In the table, 13 crystals that contain beryllium are listed together with their volume per atom and density, obtained from PET-OMat-S calculations performed in UPET. No calculation is involved in the mean atomic mass, which is determined by the formula.

```
crystal             volume per atom (Å³)  density (g/cm³)  mean atomic mass (u)
Ta2Be (I4/mcm)                    14.896            13.78                 123.6
TaVBe2C2 (P-6m2)                   8.726             8.69                  45.7
TiBeCo2 (Heusler)                 10.879             6.67                  43.7
BeCdTeSe (R3m)                    21.515             6.33                  82.0
BePbSeS (Pmm2)                    24.757             5.49                  81.8
BeCdSeS (P3m1)                    21.534             4.48                  58.1
YBe2N2Cl (P-6m2)                  11.893             3.97                  28.4
BeGeP2 (R3m)                      17.750             3.36                  35.9
BeF2 (fluorite)                    7.961             3.27                  15.7
Mg3Be3Cd2S8 (Cmm2)                20.171             2.99                  36.3
Be12Fe (I4/mmm)                    8.005             2.62                  12.6
CrBe12 (I4/mmm)                    8.180             2.50                  12.3
TiBe12 (I4/mmm)                    8.575             2.32                  12.0
```

A broad positive relation between mean atomic mass and volume per atom is observed: a higher mean atomic mass mostly goes with a larger volume per atom. A counterexample is Ta2Be, whose mean atomic mass (123.6 u) is higher than that of BeCdSeS (58.1 u) but whose volume per atom (14.896 Å³) is smaller than the value for BeCdSeS (21.534 Å³). The volumes per atom range from 7.961 Å³ for BeF2 to 24.757 Å³ for BePbSeS.